In VASP 6.6.1, with r2SCAN, the formation energy, volume per atom and band gap were calculated for 9 crystals that contain indium, and the table reports the results.

| crystal | formation energy (eV/atom) | volume per atom (Å³) | band gap (eV) |
|---|---|---|---|
| Al2InPN2 (P3m1) | −0.596 | 15.23 | 0.0 |
| InCu3Au3Sn5 (P3m1) | −0.079 | 20.67 | 0.0 |
| In6FeOs (Pmn2_1) | 0.030 | 21.85 | 0.5 |
| AlIn2BAs4 (Cm) | −0.153 | 22.97 | 0.0 |
| In2TeSe (Fmmm) | −0.461 | 31.12 | 0.2 |
| In2Pb (antifluorite) | 0.090 | 32.79 | 0.0 |
| YScIn2N4 (P4mm) | −1.003 | 12.93 | 1.0 |
| AlGa2InSb3P (Pm) | −0.239 | 28.21 | 0.0 |
| GaInO3 (cubic perovskite) | −1.332 | 10.95 | 0.0 |

Crystals with a larger volume per atom mostly have a higher formation energy as well. An exception is In2TeSe against InCu3Au3Sn5: In2TeSe has the larger volume per atom of the two (31.12 Å³ against 20.67 Å³), yet its formation energy of −0.461 eV/atom is lower than that of InCu3Au3Sn5 (−0.079 eV/atom). Of all entries, In2Pb shows the largest volume per atom and GaInO3 the smallest, with 32.79 Å³ and 10.95 Å³ respectively.